Calculated surface energy, minimum direct gap and ionisation energy of films that contain arsenic

The following table lists 17 films that contain arsenic together with their surface energy, minimum direct gap and ionisation energy, values that were obtained from PBEsol calculations carried out in VASP.

\begin{tabular}{lrrrrr}
\hline
crystal & crystal structure & film & surface energy (J/m²) & minimum direct gap (eV) & ionisation energy (eV) \\
\hline
Al3As2P(100) & I-4m2 & 9.9 Å & 0.864 & 1.078 & 5.425 \\
AlIn4As3P2(100) & C2 & 9.4 Å & 0.825 & 1.049 & 4.455 \\
Al5InAs6(010) & Cm & 12.2 Å & 0.805 & 1.478 & 5.292 \\
Ga2AsN(100) & Pmn2\_1 & 5.4 Å & 0.805 & 1.198 & 5.237 \\
Al2InAs2P(100) & I-4m2 & 10.1 Å & 0.752 & 1.095 & 5.147 \\
BaGa2As2(010) & P2\_1/c & 4.9 Å & 0.730 & 0.600 & 3.500 \\
AlGa4As5(100) & Imm2 & 8.1 Å & 0.719 & 0.970 & 5.051 \\
Al4SbAsP2(11-20) & R3m & 8.0 Å & 0.715 & 1.137 & 5.203 \\
Ga5SbAs4(010) & Imm2 & 10.2 Å & 0.666 & 0.572 & 4.594 \\
AlGa2As2P(100) & I-4m2 & 4.0 Å & 0.635 & 1.619 & 5.434 \\
AlGa2In2As5(100) & Imm2 & 8.2 Å & 0.630 & 0.948 & 4.937 \\
AlIn2SbAs2(010) & Imm2 & 8.6 Å & 0.570 & 0.717 & 4.698 \\
In5As4P(100) & I-4m2 & 8.6 Å & 0.561 & 0.892 & 4.958 \\
Sr3As4(010) & Fdd2 & 4.4 Å & 0.551 & 1.115 & 3.443 \\
Al2Ga3Sb4As(010) & Cm & 4.3 Å & 0.510 & 1.353 & 5.021 \\
AlInSbAs(11-20) & P3m1 & 8.7 Å & 0.505 & 1.180 & 5.082 \\
AlGaAsN(11-20) & R3m & 3.5 Å & 0.277 & 2.211 & 5.506 \\
\hline
\end{tabular}

Of all the crystals listed, AlGaAsN(11-20) shows the largest minimum direct gap (2.211 eV), while the smallest minimum direct gap belongs to Ga5SbAs4(010) (0.572 eV). The ionisation energy and the minimum direct gap broadly move together in this set, so that crystals with a higher ionisation energy mostly show a larger minimum direct gap as well. Al3As2P(100) runs against this tendency: its ionisation energy of 5.425 eV is higher than that of Al2Ga3Sb4As(010) (5.021 eV), yet its minimum direct gap, 1.078 eV, is smaller than the 1.353 eV found for Al2Ga3Sb4As(010).